Calculated formation energy and mean nearest-neighbour distance for crystals that contain vanadium

For 7 crystals that contain vanadium, the formation energy and mean nearest-neighbour distance were obtained from PBE+D3(BJ) calculations carried out in VASP, and the results are compiled below. Unlike the other quantities, the mean atomic mass is fixed by the chemical formula and requires no calculation.

| crystal | structure | mean atomic mass (u) | formation energy (eV/atom) | mean nearest-neighbour distance (Å) |
|---|---|---|---|---|
| Hf3V2Te2Se8 | P3m1 | 102 | -0.9141 | 2.6258 |
| V2Te3Se | P3m1 | 94 | -0.3795 | 2.6166 |
| VGeSe4 | P-3m1 | 73 | -0.3881 | 2.5264 |
| VPBr | P-6m2 | 54 | -0.2965 | 2.4482 |
| TaVS4 | P-6m2 | 60 | -1.0580 | 2.4097 |
| V2Mo2Se3S5 | P3m1 | 58 | -0.8806 | 2.4016 |
| VBiC2 | P6_3mc | 71 | 0.9224 | 2.0164 |

The largest mean nearest-neighbour distance is found for Hf3V2Te2Se8 (2.6258 Å), the smallest for VBiC2 (2.0164 Å). As a general tendency, crystals whose mean nearest-neighbour distance is larger also have a higher mean atomic mass. This tendency is not followed by VPBr and VBiC2. Although the mean nearest-neighbour distance of VPBr is larger (2.4482 Å against 2.0164 Å), its mean atomic mass of 54 u is lower than the 71 u of VBiC2.